Densities of states near the Fermi level across crystals of three elements

Here are densities of states near the Fermi level for 9 crystals of three elements. None of these are measured. They were calculated with PBEsol in CP2K 2026.2. The structures used here come from an earlier relaxation with PBE. Mean atomic mass comes from the formula alone. No calculation is needed.

| crystal | structure | mean atomic mass (u) | DOS within 0.2 eV of the Fermi level (states/eV per atom) |
|---|---|---|---|
| TaNb3Bi4 | Pmm2 | 161.9 | 0.282 |
| RuBC | P6_3mc | 41.3 | 0.573 |
| YB2C2 | P4/mbm | 26.9 | 0.181 |
| TaInS2 | P-6m2 | 90.0 | 0.362 |
| ReBC | P6_3mc | 69.7 | 0.242 |
| Nb2WMo | Pmm2 | 116.4 | 0.601 |
| Li2ZnSi3 | P3m1 | 27.3 | 0.194 |
| B4SbN3 | P-43m | 25.9 | 0.082 |
| IrBC | P6_3mc | 71.7 | 0.439 |

There is a tendency here. A higher mean atomic mass mostly means a higher density of states near the Fermi level. TaNb3Bi4 and RuBC are one exception. The mean atomic mass of TaNb3Bi4 is higher (161.9 u against 41.3 u). But its density of states near the Fermi level is lower (0.282 states/eV per atom against 0.573 states/eV per atom). Nb2WMo has the highest density of states near the Fermi level, at 0.601 states/eV per atom. B4SbN3 has the lowest, at 0.082 states/eV per atom.